**On the density and mean nearest-neighbour distance of crystals of space group P-3m1 that contain nitrogen**

For 8 crystals of space group P-3m1 that contain nitrogen, the density and mean nearest-neighbour distance were calculated with MACE-MPA-0, using MACE 0.3.16. The results are collected in the following table. Unlike the other columns, the mean atomic mass was not calculated but taken from the chemical formula.

```
crystal     density (g/cm³)  mean atomic mass (u)  mean nearest-neighbour distance (Å)
Hf4CS2N              11.343                   101                                2.371
Zr3HfMo2N6            8.579                    61                                2.254
Nb2CN                 7.907                    53                                2.216
Al2InN3               5.857                    35                                2.120
ScGaN2                5.605                    36                                2.174
Al7InN8               4.740                    26                                2.036
Sc5GaN6               4.690                    32                                2.222
Ti4Al2CN              4.167                    34                                2.278
```

The values of the density spanned the range between Ti4Al2CN, with 4.167 g/cm³, and Hf4CS2N, with 11.343 g/cm³. In most cases, a crystal with a higher mean atomic mass than another also had a higher density. An exception was found in Ti4Al2CN and Al7InN8. Although the mean atomic mass was higher for Ti4Al2CN (34 u) than for Al7InN8 (26 u), the density of Ti4Al2CN was lower: 4.167 g/cm³ against 4.740 g/cm³. Ti4Al2CN turned out less dense than Al7InN8 despite its heavier atoms, because they took up more room. The volumes per atom were 13.5 Å³ and 9.1 Å³, and since density is mass over volume per atom, this accounted for the result. Not all of these crystals were necessarily possible to make. The calculations did not decide this, and some existed only on paper.